# Films with (11-20) faces: work function and density of states near the Fermi level

This entry covers 12 films with (11-20) faces. Their work function and density of states near the Fermi level were calculated with LDA, using SIESTA. PBEsol was used for the preceding structure relaxation.

| crystal | crystal structure | film | work function (eV) | DOS within 0.2 eV of the Fermi level (states/eV per atom) |
|---|---|---|---|---|
| Si2GeC(11-20) | P3m1 | 10.3 Å | 4.492 | 0.2 |
| Si3Ge2C(11-20) | P3m1 | 7.3 Å | 4.787 | 0.2 |
| BaGa4Sn(11-20) | P3m1 | 4.8 Å | 3.593 | 0.3 |
| GaInP2(11-20) | R-3m | 7.5 Å | 4.972 | 0.3 |
| Ti2CN(11-20) | R-3m | 9.0 Å | 3.738 | 0.5 |
| MoN(11-20) | WC type | 5.7 Å | 4.465 | 0.5 |
| Co2NiSi6(11-20) | P-3m1 | 7.5 Å | 5.056 | 0.5 |
| HfWCN(11-20) | P3m1 | 5.9 Å | 3.900 | 0.5 |
| Mg2ZnNiSn2(11-20) | R3m | 4.4 Å | 3.852 | 0.6 |
| ZrWC2(11-20) | P-6m2 | 7.7 Å | 3.586 | 0.7 |
| CoPtO2(11-20) | R-3m | 4.2 Å | 4.867 | 1.0 |
| CrFeTe2(11-20) | P-3m1 | 4.0 Å | 4.372 | 1.5 |

In this set, the work function does not follow the density of states near the Fermi level in any clear way. Averaged over the 3 crystals that contain silicon, the work function is 4.778 eV. Averaged over all others, it is 4.149 eV. The largest work function here is 5.056 eV, for Co2NiSi6(11-20). The smallest is 3.586 eV, for ZrWC2(11-20).